The table covers 10 crystals that contain tin. Its columns give the elastic constant C12, elastic constant C11 and longitudinal speed of sound. Every value comes from a calculation with PBEsol in VASP.

```
crystal        structure  C12 (GPa)  C11 (GPa)  longitudinal speed of sound (km/s)
K4SnTe4            P-43m          7      25.84                                2.41
BaSrSn      half-Heusler         13      46.35                                3.06
Ca6SiSnO2         P4/mmm         25     132.69                                6.29
SnPb4Se3S2          R-3m         29      96.44                                3.57
SnO            rock salt         75     164.71                                4.45
Ba2ZrSnO6          Fm-3m         89     299.35                                6.53
LiInPtSn           F-43m         90     110.75                                3.52
Si4SnC5             P3m1         99     422.24                                9.71
AgPd2Sn2            P3m1        107     170.28                                4.11
Zn2SnO4           spinel        150     201.21                                6.00
```

Crystals with a higher longitudinal speed of sound mostly have a higher elastic constant C11 as well. Ca6SiSnO2 and AgPd2Sn2 break the tendency. With 6.29 km/s, the longitudinal speed of sound of Ca6SiSnO2 is higher than the 4.11 km/s of AgPd2Sn2. Its elastic constant C11, 132.69 GPa, is lower than the 170.28 GPa of AgPd2Sn2. The longitudinal speed of sound is highest for Si4SnC5 and lowest for K4SnTe4. The values are 9.71 km/s and 2.41 km/s.

Whether all of these crystals can be made is not shown by such calculations. Some have never been more than hypothetical.